## Overview of formation energy and volume per atom for crystals that contain phosphorus

I've put the formation energy and volume per atom of 10 crystals that contain phosphorus into the table below. The figures come from r2SCAN calculations run in the unnamed code.

```
crystal	structure	formation energy (eV/atom)	volume per atom (Å³)
Na2Ag7P3	C2/m	0.04	29.419
Al6Ag2AsP3Te4	Fmm2	-0.53	25.541
GaPSe2S2	C2	-0.45	24.867
Ga4In4AsP7	Pm	-0.42	23.197
InAgPBr	P2/m	-0.28	22.746
TlP	CsCl type	0.62	22.419
Ga6As3P2N	P31m	-0.40	19.639
Ga3SbAsPN2	Cm	-0.02	17.532
Si3P4	Fd-3m	-0.01	17.066
CaCu2P2	I4/mmm	-0.65	15.535
```

The formation energy is highest for TlP, at 0.62 eV/atom, and lowest for CaCu2P2, at -0.65 eV/atom. Comparing formation energy with volume per atom across these crystals, I find no recognisable pattern. Although InAgPBr and TlP share nearly the same volume per atom, 22.746 Å³ against 22.419 Å³, the formation energy of InAgPBr is -0.28 eV/atom and that of TlP is 0.62 eV/atom, a clear difference.